The table lists the mean nearest-neighbour distance, band gap and density of 17 crystals of space group R3, calculated with vdW-DF-C09 in SIESTA 5.4.2. The mean atomic mass comes from the formula, not from the calculations.

| crystal | mean nearest-neighbour distance (Å) | mean atomic mass (u) | band gap (eV) | density (g/cm³) |
|---|---|---|---|---|
| Ga2InAs3 | 2.5039 | 79.8 | 0.0 | 5.3 |
| Ga2InSb3 | 2.6961 | 103.3 | 0.0 | 5.5 |
| Zn2HgO3 | 2.0132 | 63.2 | 0.0 | 7.8 |
| Ir4Si3Ge | 2.4941 | 115.7 | 0.0 | 14.0 |
| Ru4Si3Ge | 2.4117 | 70.1 | 0.2 | 8.7 |
| V2CuHO6 | 1.6827 | 26.2 | 0.5 | 4.8 |
| LiPb2BiO6 | 2.2009 | 72.6 | 0.7 | 8.5 |
| Ge3Sn3N8 | 1.9368 | 49.0 | 0.8 | 6.2 |
| Ga2InP3 | 2.4072 | 57.9 | 0.8 | 4.3 |
| V2AgHO6 | 1.6994 | 30.7 | 1.1 | 4.8 |
| KV2HO6 | 1.7251 | 23.8 | 2.2 | 3.2 |
| ScAlIn2O6 | 1.9989 | 39.8 | 2.5 | 5.7 |
| Na2TaNbO6 | 2.0199 | 41.6 | 2.5 | 5.8 |
| Li2TaSbO6 | 1.9718 | 41.3 | 2.7 | 6.5 |
| NaLiNb2O6 | 1.9641 | 31.2 | 3.0 | 4.6 |
| Li2TaNbO6 | 1.9352 | 38.4 | 3.4 | 6.0 |
| LaYScAlO6 | 2.0113 | 39.6 | 4.5 | 5.6 |

On the whole, the mean atomic mass rises with the mean nearest-neighbour distance, though not in every case. An exception is LaYScAlO6: its mean nearest-neighbour distance is larger than that of Ge3Sn3N8 (2.0113 Å against 1.9368 Å), yet its mean atomic mass is lower (39.6 u against 49.0 u). The series Ga2InP3 2.4072 Å, Ga2InAs3 2.5039 Å, Ga2InSb3 2.6961 Å changes one element down a group, and the mean nearest-neighbour distance increases at each step.

Whether every one of these crystals can be made is not settled by such calculations. Some exist only on paper.